Crystals of space group Fmmm that contain oxygen and their formation energy and lattice parameter c

The table lists the formation energy and lattice parameter c of 6 crystals of space group Fmmm that contain oxygen. All values were calculated with r2SCAN in the unnamed code.

| crystal | formation energy (eV/atom) | c (Å) |
|---|---|---|
| Ba2Hf2S3O3 | −2.8012 | 10.188 |
| Sr3Ca3Nb2O8 | −2.4788 | 9.639 |
| Mn3CuO4 | −1.5266 | 10.340 |
| MnCu3O4 | −1.0341 | 10.458 |
| Ni3CuO4 | −0.9798 | 9.995 |
| NiCu3O4 | −0.8368 | 10.188 |

We find no clear link between the lattice parameter c and the formation energy here. The lattice parameter c ranges from 9.639 Å for Sr3Ca3Nb2O8 to 10.458 Å for MnCu3O4.